## Results for crystals that contain cobalt: product of resistivity and mean free path, Drude plasma energy and formation energy

For this sheet I ran PBEsol calculations in VASP 6.6.1 on 6 crystals that contain cobalt. The table gives the resulting product of resistivity and mean free path, Drude plasma energy and formation energy.

```
crystal   structure  resistivity × mean free path (×10⁻¹⁶ Ω m²)  Drude plasma energy (eV)  formation energy (eV/atom)
TaCo2Ag      P4/mmm                                       38.85                      2.68                      0.0439
TiAlCoNi       P4mm                                        8.76                      4.30                     -0.5388
FeCo         P4/nmm                                        7.16                      6.12                      0.0549
FeCo3          Pmmm                                        6.23                      6.32                      0.0316
CoRu3          Pmm2                                        5.77                      6.33                      0.0702
FeCo3        P4/mmm                                        5.56                      6.54                      0.0348
```

In this table CoRu3 has the highest formation energy, 0.0702 eV/atom, and TiAlCoNi the lowest, -0.5388 eV/atom. The product of resistivity and mean free path and the formation energy do not appear to be related in any clear way here.